# Table of lattice parameter b and minimum direct gap for crystals of space group P2_1/c that contain oxygen

The following table holds calculated values. It gives the lattice parameter b and minimum direct gap for 9 crystals of space group P2_1/c that contain oxygen. The calculations used vdW-DF-cx in SIESTA.

```
crystal,b (Å),minimum direct gap (eV)
SiGeO4,4.352,2.43
TiSiO4,4.406,1.47
HfSiO4,4.574,3.07
SnSiO4,4.602,1.56
ZrHfO4,4.842,3.59
TiO2,4.890,2.22
ZrO2,5.257,3.64
Li2ZnO2,5.769,2.26
Na2ZnO2,6.020,1.60
```

The largest minimum direct gap belongs to ZrO2. The smallest minimum direct gap belongs to TiSiO4. No clear link between the minimum direct gap and the lattice parameter b appears in this table.